Calculated work function, mean nearest-neighbour distance, surface energy and density of states near the Fermi level of films with (111) faces

For 10 films with (111) faces, work function, mean nearest-neighbour distance, surface energy and density of states near the Fermi level were calculated with PBEsol using Quantum ESPRESSO 7.5. The results are given below.

```
crystal,crystal structure,film,work function (eV),mean nearest-neighbour distance (Å),surface energy (J/m²),DOS within 0.2 eV of the Fermi level (states/eV per atom)
Ir(111),fcc,19.9 Å,5.60,2.6892,2.79,1.05
Cu(111),fcc,10.3 Å,4.96,2.5123,1.66,0.32
Fe(111),bcc,9.7 Å,4.09,2.3579,3.20,1.13
Rh(111),fcc,6.5 Å,5.21,2.6304,2.43,1.65
W(111),bcc,7.3 Å,4.37,2.5852,4.06,0.91
Al2Pt(111),antifluorite,6.8 Å,4.12,2.4939,1.33,0.44
ScIr3(111),Cu3Au type,11.2 Å,4.61,2.7065,2.34,1.03
Al3Cu(111),Cu3Au type,6.7 Å,4.18,2.6848,0.90,0.41
Pt(111),fcc,13.6 Å,5.86,2.7611,1.82,1.86
Au(111),fcc,21.2 Å,5.31,2.8773,1.01,0.30
```

Au(111) has the largest mean nearest-neighbour distance, at 2.8773 Å. Fe(111) has the smallest, at 2.3579 Å. Work function and mean nearest-neighbour distance tend to move together here. Crystals with a larger work function mostly show a larger mean nearest-neighbour distance. Cu(111) and Al3Cu(111) do not follow this tendency. Cu(111) has the larger work function (4.96 eV against 4.18 eV), but its mean nearest-neighbour distance is smaller (2.5123 Å against 2.6848 Å). Likewise, Rh(111) has a larger work function than ScIr3(111) (5.21 eV against 4.61 eV) and yet a mean nearest-neighbour distance that is smaller (2.6304 Å against 2.7065 Å).